We calculated the band gaps of 9 crystals that contain arsenic with MS2, using GPAW 26.7.0. The table shows the results. The crystal structures had been relaxed with PBEsol before these calculations. The mean atomic mass was not calculated with the method above. It follows from the chemical formula.

| crystal | band gap (eV) | mean atomic mass (u) |
|---|---|---|
| Ga6AsP5 (P3m1) | 1.59 | 54.0 |
| Ga2AsP (R3m) | 1.51 | 61.3 |
| Al3GaSbAs3 (Pmm2) | 1.27 | 62.1 |
| Al4SbAs3 (P-43m) | 1.12 | 56.8 |
| K5AuAs2 (P6_3/mmc) | 0.76 | 67.8 |
| Al6GaBAs8 (P3m1) | 0.56 | 52.6 |
| Li2AuAsS4 (P-42m) | 0.44 | 51.8 |
| Ga3InAs2N2 (Pm) | 0.00 | 62.7 |
| CaNi2As2 (I4/mmm) | 0.00 | 61.5 |

The mean atomic mass does not follow the band gap in any clear way for these crystals.